The following table covers 13 crystals that contain phosphorus. It shows their calculated estimated Vickers hardness, transverse speed of sound and maximum zone-centre phonon frequency without LO shift, obtained with PBEsol in the unnamed code.

| crystal | structure | estimated Vickers hardness (GPa) | transverse speed of sound (km/s) | max. phonon at Γ, no LO shift (cm⁻¹) |
|---|---|---|---|---|
| B3SbAsP | Cm | 18 | 4.84 | 761.26 |
| Al4SbAsP2 | R3m | 6 | 3.42 | 442.78 |
| AlGa3InP5 | R3m | 7 | 3.40 | 450.48 |
| AlGa4As2P3 | R3m | 7 | 3.32 | 439.29 |
| Al7Sb2As2P3 | R3m | 6 | 3.31 | 447.60 |
| AlGaInP3 | Imm2 | 6 | 3.30 | 425.76 |
| Ga3AsP2 | Imm2 | 8 | 3.29 | 369.85 |
| Al2Ga4As3P3 | P3m1 | 7 | 3.27 | 436.00 |
| Al3SbAsP | Cm | 6 | 3.22 | 412.73 |
| Al6SbAs4P | P3m1 | 6 | 3.18 | 425.89 |
| AlGaSbP | P3m1 | 6 | 2.93 | 379.35 |
| In3As2P | Cmc2_1 | 4 | 2.25 | 315.04 |
| GaIn2Sb2P | I-4m2 | 4 | 2.22 | 284.33 |

The transverse speed of sound is highest for B3SbAsP (4.84 km/s) and lowest for GaIn2Sb2P (2.22 km/s). The maximum zone-centre phonon frequency without LO shift and the transverse speed of sound tend to move together. A crystal with a higher maximum zone-centre phonon frequency without LO shift usually has a higher transverse speed of sound as well. Not every pair fits. Compare Al6SbAs4P (maximum zone-centre phonon frequency without LO shift 425.89 cm⁻¹, transverse speed of sound 3.18 km/s) with Ga3AsP2 (maximum zone-centre phonon frequency without LO shift 369.85 cm⁻¹, transverse speed of sound 3.29 km/s). The maximum zone-centre phonon frequency without LO shift is higher for Al6SbAs4P, and yet the transverse speed of sound is lower. Another exception is Al2Ga4As3P3 compared with AlGaInP3. Al2Ga4As3P3 has the higher maximum zone-centre phonon frequency without LO shift, 436.00 cm⁻¹ against 425.76 cm⁻¹. Yet its transverse speed of sound is lower, 3.27 km/s compared with 3.30 km/s. Of the crystals in the table, 4 contain indium. These have a mean transverse speed of sound of 2.79 km/s. The other crystals have a mean of 3.42 km/s.